In the following table, 8 crystals of the Cu3Au type that contain copper are compared by their Fermi velocity and volume per atom, as calculated with PBEsol in the unnamed code.

| crystal | mean Fermi velocity (×10⁵ m/s) | volume per atom (Å³) |
|---|---|---|
| FeCu3 | 1.336 | 11.465 |
| CoCu3 | 1.967 | 11.118 |
| TiCu3 | 2.251 | 12.837 |
| CuMo3 | 6.251 | 14.277 |
| CuW3 | 6.306 | 14.613 |
| Cu3Au | 8.471 | 12.786 |
| Al3Cu | 12.039 | 14.720 |
| Cd3Cu | 12.135 | 17.792 |

Among these crystals, Cd3Cu shows the largest volume per atom (17.792 Å³), while CoCu3 shows the smallest (11.118 Å³). There is a general tendency for the volume per atom to be larger when the Fermi velocity is higher. The tendency does not hold for Cu3Au and CuMo3: Cu3Au has the higher Fermi velocity of the two, 8.471 ×10⁵ m/s against 6.251 ×10⁵ m/s, but its volume per atom, 12.786 Å³, is smaller than that of CuMo3, 14.277 Å³. Al3Cu and Cd3Cu have nearly the same Fermi velocity (12.039 ×10⁵ m/s and 12.135 ×10⁵ m/s), but their volume per atom differs clearly: 14.720 Å³ against 17.792 Å³.